# Crystals that contain lead compared by density, minimum optical phonon frequency and mean nearest-neighbour distance

The table lists the density, minimum optical phonon frequency and mean nearest-neighbour distance of 10 crystals that contain lead, calculated with MACE-MPA-0 in MACE. Unlike the other columns, the mean atomic mass is not calculated but taken from the formula.

| crystal | structure | density (g/cm³) | min. optical phonon at Γ (cm⁻¹) | mean atomic mass (u) | mean nearest-neighbour distance (Å) |
|---|---|---|---|---|---|
| Ta2PbAs2O9 | I4/mmm | 7.6 | -291.1 | 62 | 2.02 |
| Si6SnPb | R3m | 4.2 | 62.1 | 62 | 2.46 |
| Na2TiPbO4 | I-4m2 | 5.5 | -401.4 | 46 | 2.15 |
| Zr10AlSnPb6 | P-31m | 9.3 | 53.4 | 128 | 2.94 |
| SnPbSeS | R3m | 6.6 | 25.0 | 109 | 2.99 |
| GaPb2 | I4/mmm | 9.7 | 27.9 | 161 | 3.22 |
| ZrPbSe3 | P4mm | 5.6 | -33.1 | 107 | 2.65 |
| Sc2PbB2O7 | R32 | 3.5 | 41.4 | 36 | 1.61 |
| ZrTi2Pb3O9 | Cmmm | 7.9 | -187.2 | 64 | 2.11 |
| SnPb4Se5 | I4/mmm | 7.5 | -55.5 | 134 | 3.07 |

There is a tendency for the density to be higher in crystals whose mean atomic mass is higher. The trend is broken by ZrPbSe3 and Ta2PbAs2O9. With 107 u, ZrPbSe3 has a higher mean atomic mass than Ta2PbAs2O9 with 62 u, but the density of ZrPbSe3 (5.6 g/cm³) is lower than that of Ta2PbAs2O9 (7.6 g/cm³). Each atom in ZrPbSe3 takes up 31.803 Å³, compared with 13.476 Å³ in Ta2PbAs2O9. This is why ZrPbSe3 has the lower density despite its heavier atoms. A negative number in the column of phonon frequencies stands for an imaginary frequency. Such a frequency means that this form of the structure is not stable. The calculations say nothing about whether all of these crystals can be made, and some of them exist only on paper.